Calculated band gaps of crystals that contain rubidium

The table lists the band gaps of 6 crystals that contain rubidium, calculated with AM05 in SIESTA 5.4.2. The geometries used here come from relaxations with PBEsol. The mean atomic mass is not a calculated result. It follows from the formula.

```json
[
  {"crystal": "RbMnTe2 (I-4m2)", "band gap (eV)": 0.000, "mean atomic mass (u)": 98.90},
  {"crystal": "RbKY2Cd2As4 (Cm)", "band gap (eV)": 0.750, "mean atomic mass (u)": 82.69},
  {"crystal": "RbYCdAs2 (Cmc2_1)", "band gap (eV)": 0.819, "mean atomic mass (u)": 87.33},
  {"crystal": "Rb2Pd3Se4 (Fddd)", "band gap (eV)": 0.914, "mean atomic mass (u)": 89.56},
  {"crystal": "RbNbWO6 (Imma)", "band gap (eV)": 2.714, "mean atomic mass (u)": 50.91},
  {"crystal": "RbKAs2F12 (P-1)", "band gap (eV)": 5.128, "mean atomic mass (u)": 31.40}
]
```

The extremes of band gap are RbKAs2F12 with 5.128 eV and RbMnTe2 with 0.000 eV. On the whole, the band gap is smaller where the mean atomic mass is higher. Rb2Pd3Se4 and RbKY2Cd2As4 go against this: Rb2Pd3Se4 has the higher mean atomic mass (89.56 u against 82.69 u), yet its band gap is larger (0.914 eV against 0.750 eV).